# A table of point defects in crystals that contain germanium with their change in volume per atom, distance to the site's neighbours and maximum atomic spin moment

The following table gives the calculated change in volume per atom, distance to the site's neighbours and maximum atomic spin moment for each of 7 point defects in crystals that contain germanium. All values were obtained with r2SCAN in the unnamed plane-wave code.

| crystal | crystal structure | defect | change in volume (%) | mean distance to neighbours (Å) | max. spin moment of an atom (μB) |
|---|---|---|---|---|---|
| SiGe3O8 | C2 | Sb-doped, cell of 24 atoms | 6.61 | 1.98 | 0.224 |
| SiGeO4 | C2 | Bi-doped, cell of 36 atoms | 2.21 | 2.10 | 0.251 |
| Ge3N4 | P6_3/m | C-doped, cell of 42 atoms | 0.82 | 1.90 | 0.466 |
| Sc2Ge2O7 | C2/m | In-doped, cell of 33 atoms | 3.38 | 2.01 | 0.578 |
| GeTe | R3m | V-doped, cell of 32 atoms | -1.14 | 2.94 | 2.748 |
| Fe3Ge | Fm-3m | Ni-doped, cell of 32 atoms | 0.08 | 2.49 | 2.765 |
| ScZrGa2Ge2 | Amm2 | Mn-doped, cell of 36 atoms | -0.76 | 2.91 | 3.753 |

In most cases, the crystals whose maximum atomic spin moment is larger are those whose change in volume per atom is smaller. Consider, as a counterexample, In-doped Sc2Ge2O7 and Bi-doped SiGeO4. The maximum atomic spin moment is 0.578 μB for In-doped Sc2Ge2O7 and 0.251 μB for Bi-doped SiGeO4, whereas the change in volume per atom is 3.38 % and 2.21 %, so the change in volume per atom of In-doped Sc2Ge2O7 is larger despite its larger maximum atomic spin moment. Among these crystals, Sb-doped SiGe3O8 has the largest change in volume per atom and V-doped GeTe the smallest.